Below, the Debye temperature, volume per atom and Poisson's ratio are listed for 14 crystals of three elements. These values were obtained from calculations with MACE-MPA-0+D3(BJ) in MACE 0.3.16.

| crystal | structure | elastic Debye temperature (K) | volume per atom (Å³) | Poisson's ratio |
|---|---|---|---|---|
| Si3GeO8 | P2/m | 1027 | 8.348 | 0.22 |
| NaPO3 | R-3c | 847 | 8.172 | 0.30 |
| VAlO4 | Cmmm | 824 | 9.469 | 0.27 |
| W2MoSi6 | C222 | 667 | 13.104 | 0.24 |
| GaP3O9 | Cc | 559 | 12.180 | 0.19 |
| AlIn7O12 | P1 | 464 | 11.972 | 0.31 |
| Ca3GeO | Pm-3m | 454 | 21.063 | 0.18 |
| CdBi2O6 | Pmn2_1 | 330 | 14.557 | 0.29 |
| GaIn3P4 | Amm2 | 303 | 24.536 | 0.31 |
| NaLiS2 | P-6m2 | 295 | 18.418 | 0.34 |
| La2AsN | Fd-3m | 279 | 22.843 | 0.29 |
| KBiS2 | R-3m | 244 | 26.634 | 0.25 |
| ZnHgSe2 | R3m | 170 | 26.009 | 0.37 |
| K2PtI4 | P4/mmm | 118 | 41.513 | 0.24 |

Where the volume per atom is larger, the Debye temperature is mostly lower. Against this tendency, W2MoSi6 has a larger volume per atom than AlIn7O12 (13.104 Å³ against 11.972 Å³) and still a higher Debye temperature (667 K against 464 K). The 7 crystals that contain oxygen have a mean Debye temperature of 644 K, and the others one of 297 K. The Debye temperature is highest for Si3GeO8 (1027 K) and lowest for K2PtI4 (118 K).